The following table gives calculated values for the maximum shift of a host atom, maximum gap near the Fermi level and maximum atomic spin moment of 12 fluorine interstitials. All values come from PBEsol calculations performed in the unnamed plane-wave code.

| crystal | crystal structure | defect | max. shift of a host atom (Å) | max. gap near the Fermi level (eV) | max. spin moment of an atom (μB) |
|---|---|---|---|---|---|
| Zr3HfS8 | P1 | F interstitial, cell of 25 atoms | 1.36 | 0.353 | 0.18 |
| ZnAl3GaCdO8 | R3m | F interstitial, cell of 29 atoms | 1.09 | 1.842 | 0.48 |
| MgF2 | P4_2/mnm | F interstitial, cell of 25 atoms | 0.91 | 5.550 | 0.43 |
| MgO | rock salt | F interstitial, cell of 55 atoms | 0.78 | 2.604 | 0.57 |
| NiF2 | P4_2/mnm | F interstitial, cell of 25 atoms | 0.53 | 0.355 | 1.77 |
| InHO2 | Pmn2_1 | F interstitial, cell of 33 atoms | 0.49 | 1.223 | 0.29 |
| LiCoO2 | R-3m | F interstitial, cell of 29 atoms | 0.49 | 0.238 | 0.27 |
| Ca2Ti2MnO8 | C2/m | F interstitial, cell of 27 atoms | 0.37 | 1.280 | 2.11 |
| SnO2 | P4_2/mnm | F interstitial, cell of 25 atoms | 0.36 | 0.506 | 0.34 |
| PbClF | Pmmn | F interstitial, −2% biaxial strain in the (100) plane, cell of 25 atoms | 0.30 | 2.747 | 0.32 |
| GaIn3O6 | R3 | F interstitial, cell of 41 atoms | 0.19 | 1.215 | 0.14 |
| LiAl10CuO16 | P2/m | F interstitial, cell of 29 atoms | 0.17 | 2.679 | 0.61 |

Of all the entries, the F interstitial in Zr3HfS8 shows the largest maximum shift of a host atom (1.36 Å) and the F interstitial in LiAl10CuO16 the smallest (0.17 Å). The maximum gap near the Fermi level and the maximum shift of a host atom show no evident connection across these crystals. A similar maximum gap near the Fermi level does not imply a similar maximum shift of a host atom: the F interstitial in Zr3HfS8 and the F interstitial in NiF2 have maximum gaps near the Fermi level of 0.353 eV and 0.355 eV but maximum shifts of a host atom of 1.36 Å and 0.53 Å.